Calculated change in volume per atom, distance to the site's neighbours, gap between filled and empty levels and substitution energy across sulfur-doped crystals

For 10 sulfur-doped crystals, the table reports change in volume per atom, distance to the site's neighbours, gap between filled and empty levels and substitution energy. All entries come from r2SCAN calculations run in the unnamed code.

| crystal | crystal structure | defect | change in volume (%) | mean distance to neighbours (Å) | gap between filled and empty levels (eV) | substitution energy (eV) |
|---|---|---|---|---|---|---|
| ScAlN2 | C2/m | S-doped, cell of 48 atoms | 2.6 | 2.3638 | 0.000 | 2.51 |
| In2AsP | P-4m2 | S-doped, cell of 32 atoms | 0.5 | 2.6521 | 0.000 | 0.24 |
| MgGeN2 | R-3m | S-doped, cell of 28 atoms | 6.8 | 2.3426 | 0.000 | 3.23 |
| Sc2GaIn2N5 | Cm | S-doped, cell of 30 atoms | 5.7 | 2.5079 | 0.000 | 1.62 |
| MgF2 | rutile | S-doped, cell of 24 atoms | 7.0 | 2.3567 | 1.527 | 6.99 |
| BaCd2P2 | P-3m1 | S-doped, cell of 30 atoms | 0.5 | 2.8228 | 0.000 | -0.36 |
| KNbO3 | P4mm | S-doped, cell of 40 atoms | 3.5 | 2.3353 | 1.324 | 4.21 |
| ZnGeO3 | Pnma | S-doped, cell of 40 atoms | 3.7 | 2.2346 | 2.180 | 3.97 |
| BeTe | zinc blende | S-doped, cell of 54 atoms | -1.5 | 2.2106 | 2.354 | -0.89 |
| YGaO3 | P6_3cm | S-doped, cell of 30 atoms | 4.5 | 2.1960 | 3.152 | 3.54 |

S-doped MgF2 has the largest change in volume per atom in the table, at 7.0 %, and S-doped BeTe the smallest, at -1.5 %. Sorting by change in volume per atom shows a tendency: the larger the change in volume per atom, the higher the substitution energy, with some departures. Consider S-doped MgGeN2 and S-doped KNbO3. Although the change in volume per atom of S-doped MgGeN2 is larger (6.8 % against 3.5 %), its substitution energy is lower: 3.23 eV against 4.21 eV. S-doped Sc2GaIn2N5 is another exception: its change in volume per atom is larger than that of S-doped ZnGeO3 (5.7 % vs. 3.7 %), yet its substitution energy is lower (1.62 eV vs. 3.97 eV). All defects are neutral. Their energies refer to atoms exchanged with the pure elements.